A survey of crystals of space group I-4m2 by calculated formation energy and mean nearest-neighbour distance

The table below collects the calculated formation energy and mean nearest-neighbour distance of 9 crystals of space group I-4m2, obtained with HSE06 in VASP 6.6.1.

| crystal | formation energy (eV/atom) | mean nearest-neighbour distance (Å) |
|---|---|---|
| In2CuBiSe2 | −0.3464 | 2.61 |
| Al4GaAs3N2 | −0.5180 | 2.21 |
| Al4GaAs3P2 | −0.6248 | 2.41 |
| Zn4CdSe3S2 | −0.8539 | 2.43 |
| KLiZnTe2 | −0.9884 | 2.93 |
| TaVBi2O8 | −2.0720 | 1.88 |
| TiSnO4 | −2.4229 | 1.98 |
| TiGeO4 | −2.4549 | 1.89 |
| TiSiO4 | −2.9507 | 1.79 |

Broadly, the formation energy and the mean nearest-neighbour distance move in the same direction: the higher the one, the larger the other, with some exceptions. Against this tendency, Al4GaAs3N2 has a higher formation energy than KLiZnTe2 (−0.5180 eV/atom against −0.9884 eV/atom) but a smaller mean nearest-neighbour distance (2.21 Å against 2.93 Å). In the series TiSiO4 1.79 Å, TiGeO4 1.89 Å, TiSnO4 1.98 Å, the mean nearest-neighbour distance increases steadily from one member to the next. At the top of the range in mean nearest-neighbour distance stands KLiZnTe2 with 2.93 Å, while TiSiO4, with 1.79 Å, sits at the bottom.